For 12 crystals of space group P2 we computed the formation energy and band gap with PBEsol in GPAW, and the results are collected in the table.

```json
[
  {"crystal": "ZnCdW2Se8", "formation energy (eV/atom)": -0.19, "band gap (eV)": 0.0},
  {"crystal": "Si2GeSnSe8", "formation energy (eV/atom)": -0.30, "band gap (eV)": 1.2},
  {"crystal": "Ti4TaSiGe6", "formation energy (eV/atom)": -0.44, "band gap (eV)": 0.0},
  {"crystal": "Si2GeSnS8", "formation energy (eV/atom)": -0.47, "band gap (eV)": 1.9},
  {"crystal": "TaNbMoSi6", "formation energy (eV/atom)": -0.59, "band gap (eV)": 0.0},
  {"crystal": "K5NaSb2O8", "formation energy (eV/atom)": -1.61, "band gap (eV)": 1.9},
  {"crystal": "MgZnMo2O8", "formation energy (eV/atom)": -2.09, "band gap (eV)": 2.4},
  {"crystal": "Si2GeSnO8", "formation energy (eV/atom)": -2.14, "band gap (eV)": 2.8},
  {"crystal": "HfSiSnO6", "formation energy (eV/atom)": -2.40, "band gap (eV)": 3.5},
  {"crystal": "HfTi3O8", "formation energy (eV/atom)": -3.19, "band gap (eV)": 2.8},
  {"crystal": "LaLuTaNbO8", "formation energy (eV/atom)": -3.23, "band gap (eV)": 3.5},
  {"crystal": "Y2TaNbO8", "formation energy (eV/atom)": -3.31, "band gap (eV)": 3.5}
]
```

ZnCdW2Se8 has the highest formation energy in the table, at −0.19 eV/atom, and Y2TaNbO8 has the lowest formation energy, at −3.31 eV/atom. A smaller band gap is usually found in the crystals with a higher formation energy, although not in every case. Compare Si2GeSnSe8 with TaNbMoSi6. Although Si2GeSnSe8 has a higher formation energy (−0.30 eV/atom versus −0.59 eV/atom), its band gap is larger (1.2 eV versus 0.0 eV). The mean formation energy is −2.57 eV/atom among the 7 crystals that contain oxygen and −0.40 eV/atom among the rest.